### Minimum direct gaps of crystals that contain scandium

Calculated values of the minimum direct gaps for 6 crystals that contain scandium are summarized below. The calculations used PBE as implemented in VASP. Relaxation of the crystal structures had been carried out earlier, with r2SCAN. Unlike the other columns, the mean atomic mass is fixed by the formula and was not calculated.

| crystal | minimum direct gap (eV) | mean atomic mass (u) |
|---|---|---|
| Sc2O3 (P-3m1) | 3.872 | 28 |
| Y2Sc2Ga2InN7 (Imm2) | 1.180 | 44 |
| YScIn2N4 (P3m1) | 0.872 | 52 |
| ScBiO4 (I-4) | 2.284 | 53 |
| ScAsO4 (I-4) | 4.786 | 31 |
| ScSbO4 (I-4) | 3.701 | 38 |

As a rule, though not without exceptions, the crystals with the larger minimum direct gaps show the lower mean atomic masses. ScBiO4 runs against this trend. Its minimum direct gap is larger than that of Y2Sc2Ga2InN7 (2.284 eV against 1.180 eV), yet its mean atomic mass is higher (53 u against 44 u).